Surface energy and minimum direct gap across films with (110) faces

This covers 12 films with (110) faces. The surface energy and minimum direct gap in the table were all obtained from PBEsol calculations in FLEUR.

```
crystal        crystal structure    film  surface energy (J/m²)  minimum direct gap (eV)
PbS(110)               rock salt  12.5 Å                   0.41                    0.975
CsI(110)               CsCl type  19.1 Å                   0.13                    3.530
AlN(110)             zinc blende   9.3 Å                   2.40                    2.884
Pb5TeSe4(110)               C2/m   8.2 Å                   0.43                    0.941
MgS(110)               rock salt  11.0 Å                   1.01                    1.759
CsCl(110)              CsCl type  11.5 Å                   0.17                    4.644
BP(110)              zinc blende   9.6 Å                   2.21                    1.444
AgCl(110)              rock salt  21.2 Å                   0.38                    0.866
Pb2SeS(110)               P4/mmm  12.0 Å                   0.24                    0.978
GaN(110)             zinc blende   9.5 Å                   1.93                    1.667
MgO(110)               rock salt   4.5 Å                   2.45                    1.327
SnSe(110)              rock salt  12.6 Å                   0.35                    0.382
```

The minimum direct gap and the surface energy don't appear to be related in any obvious way here. The minimum direct gap ranges from 0.382 eV for SnSe(110) up to 4.644 eV for CsCl(110).